Films that contain germanium: ionisation energy, electron affinity and minimum direct gap

Here are 11 films that contain germanium. The ionisation energy, electron affinity and minimum direct gap in each row come from HSEsol calculations run in VASP. Structure relaxation was done separately, with PBEsol.

| crystal | crystal structure | film | ionisation energy (eV) | electron affinity (eV) | minimum direct gap (eV) |
|---|---|---|---|---|---|
| MgGeO3(0001) | R-3 | 9.2 Å | 7.15 | 1.6 | 5.599 |
| SiGeSn2(11-20) | R3m | 6.4 Å, H-capped | 5.07 | 3.3 | 1.946 |
| Si3GeSn2(100) | I-4m2 | 8.3 Å, H-capped | 4.91 | 3.4 | 1.489 |
| Si2Ge3Sn(010) | Imm2 | 12.1 Å, H-capped | 4.59 | 3.4 | 1.145 |
| Ge2SnSe3(010) | Cm | 4.0 Å | 5.31 | 3.7 | 1.972 |
| Ge3TeSeS(010) | Cm | 4.0 Å | 5.34 | 3.8 | 1.594 |
| SiGeN2O(010) | Cm | 6.0 Å | 7.56 | 4.2 | 3.329 |
| TiGe2O6(001) | C2 | 11.6 Å | 9.62 | 4.3 | 5.344 |
| Ge15As2N18(0001) | – | 8 Å, As at the surface | 6.41 | 4.4 | 2.083 |
| Ge4Br(111) | – | 13 Å, H-capped, Br at the surface | 5.91 | 5.1 | 0.848 |
| TiGeO4(100) | Pmn2_1 | 4.4 Å | 7.74 | 5.2 | 2.519 |

Crystals with a higher ionisation energy mostly have a larger minimum direct gap too. Ge4Br(111) and SiGeSn2(11-20) go against this. Ge4Br(111) has the higher ionisation energy, 5.91 eV to 5.07 eV, while its minimum direct gap of 0.848 eV is smaller than the 1.946 eV of SiGeSn2(11-20).